### Crystals of space group P4/nmm: mean nearest-neighbour distance and elastic constant C12

Here we compare 12 crystals of space group P4/nmm. For each one the table gives the mean nearest-neighbour distance and elastic constant C12. The values come from PBEsol calculations in the unnamed code.

| crystal | mean nearest-neighbour distance (Å) | C12 (GPa) |
|---|---|---|
| ZrVN | 2.09 | 180 |
| VSiGe | 2.58 | 155 |
| RuSiGe | 2.41 | 127 |
| TiRuGe | 2.58 | 96 |
| ThCu2Ge2 | 2.56 | 82 |
| ThTeO | 2.69 | 81 |
| MnInGe | 2.58 | 81 |
| YMnGa | 2.66 | 60 |
| LaMnAs | 2.61 | 54 |
| YMnAl | 2.67 | 52 |
| BaCuTe2 | 2.79 | 47 |
| NaZnP | 2.64 | 18 |

At the top of the elastic constant C12 scale stands ZrVN, with 180 GPa. At the bottom stands NaZnP, with 18 GPa. Crystals with a larger mean nearest-neighbour distance mostly have a lower elastic constant C12.

An exception is ThTeO against NaZnP. Its mean nearest-neighbour distance is larger (2.69 Å against 2.64 Å), yet its elastic constant C12 is higher (81 GPa against 18 GPa). Another exception comes from VSiGe and ThCu2Ge2. The mean nearest-neighbour distance of VSiGe is 2.58 Å, and that of ThCu2Ge2 is 2.56 Å. So VSiGe has the larger mean nearest-neighbour distance. Still, its elastic constant C12 of 155 GPa is higher than the 82 GPa of ThCu2Ge2. VSiGe and ThCu2Ge2 match closely in mean nearest-neighbour distance, at 2.58 Å and 2.56 Å. In elastic constant C12 they differ clearly, with 155 GPa and 82 GPa.